# Table of density of states near the Fermi level and maximum shift of a host atom for carbon interstitials

Each row gives the density of states near the Fermi level and maximum shift of a host atom of one of 16 carbon interstitials, as calculated with r2SCAN in the unnamed plane-wave code.

```
crystal      crystal structure                            defect  DOS within 0.4 eV of the Fermi level (states/eV per atom)  max. shift of a host atom (Å)
ZrN                  rock salt  C interstitial, cell of 33 atoms                                                      0.288                          1.372
Si5C3                     P3m1  C interstitial, cell of 33 atoms                                                      0.129                          0.993
Si4GeC3                   Amm2  C interstitial, cell of 49 atoms                                                      0.037                          0.910
WP2                       C2/m  C interstitial, cell of 37 atoms                                                      0.272                          0.689
Si2GeSnC2                I-4m2  C interstitial, cell of 55 atoms                                                      0.103                          0.688
CaMgSi2Ge2                 R3m  C interstitial, cell of 25 atoms                                                      0.113                          0.661
Tl2Au                   I4/mcm  C interstitial, cell of 25 atoms                                                      0.394                          0.508
SrGa2Au2                P4/nmm  C interstitial, cell of 31 atoms                                                      0.373                          0.462
BaAu5                   P6/mmm  C interstitial, cell of 37 atoms                                                      0.354                          0.360
TiMo6                     C2/m  C interstitial, cell of 29 atoms                                                      0.577                          0.357
ZrHf2C3                  P-3m1  C interstitial, cell of 25 atoms                                                      0.149                          0.306
BaAl2              cubic Laves  C interstitial, cell of 25 atoms                                                      0.403                          0.286
ZrTi3Mo4Si8                 C2  C interstitial, cell of 33 atoms                                                      0.554                          0.239
Cu6RhIr                  P-6m2  C interstitial, cell of 25 atoms                                                      0.587                          0.139
ThAl3                 P6_3/mmc  C interstitial, cell of 25 atoms                                                      0.430                          0.125
Al                         fcc  C interstitial, cell of 37 atoms                                                      0.381                          0.066
```

Of all entries, the C interstitial in Cu6RhIr has the highest density of states near the Fermi level, at 0.587 states/eV per atom, and the C interstitial in Si4GeC3 the lowest, at 0.037 states/eV per atom. On the whole, as density of states near the Fermi level rises, maximum shift of a host atom falls, with some departures. The C interstitial in TiMo6 goes against this: its density of states near the Fermi level is higher than that of the C interstitial in Al (0.577 states/eV per atom against 0.381 states/eV per atom), yet its maximum shift of a host atom is larger (0.357 Å against 0.066 Å). Likewise, the C interstitial in ZrN and the C interstitial in Si2GeSnC2 do not follow the trend. Of the two, the C interstitial in ZrN has the higher density of states near the Fermi level (0.288 states/eV per atom against 0.103 states/eV per atom), while its maximum shift of a host atom, 1.372 Å, is larger than the 0.688 Å of the C interstitial in Si2GeSnC2. The mean density of states near the Fermi level is 0.084 states/eV per atom among the 3 crystals that contain germanium and 0.376 states/eV per atom among the rest.